For 10 crystals of space group R3m, the maximum zone-centre phonon frequency without LO shift and density given below were calculated with MACE-MPA-0 using MACE.

| crystal | max. phonon at Γ, no LO shift (cm⁻¹) | density (g/cm³) |
|---|---|---|
| TiSnPb2O6 | 720.43 | 8.310 |
| Mn2SbAsO6 | 604.45 | 4.958 |
| GdGa3B3 | 947.54 | 5.478 |
| Mg2SeS | 315.63 | 2.625 |
| TiWC | 599.04 | 10.657 |
| MgCd4S5 | 343.55 | 4.106 |
| LiAgO | 519.85 | 5.786 |
| AlInSbP | 409.52 | 4.460 |
| Al4NiCu2 | 323.68 | 4.922 |
| MgHgS2 | 312.16 | 4.771 |

A higher density tends to go with a higher maximum zone-centre phonon frequency without LO shift, although not in every case. Take TiWC and GdGa3B3. The density of TiWC is higher, 10.657 g/cm³ against 5.478 g/cm³, but its maximum zone-centre phonon frequency without LO shift, 599.04 cm⁻¹, is lower than that of GdGa3B3, 947.54 cm⁻¹. LiAgO is a further exception when compared with Mn2SbAsO6. Its density is higher, 5.786 g/cm³ versus 4.958 g/cm³, but its maximum zone-centre phonon frequency without LO shift is lower, 519.85 cm⁻¹ versus 604.45 cm⁻¹. TiWC shows the highest density in the table (10.657 g/cm³), while Mg2SeS shows the lowest density (2.625 g/cm³).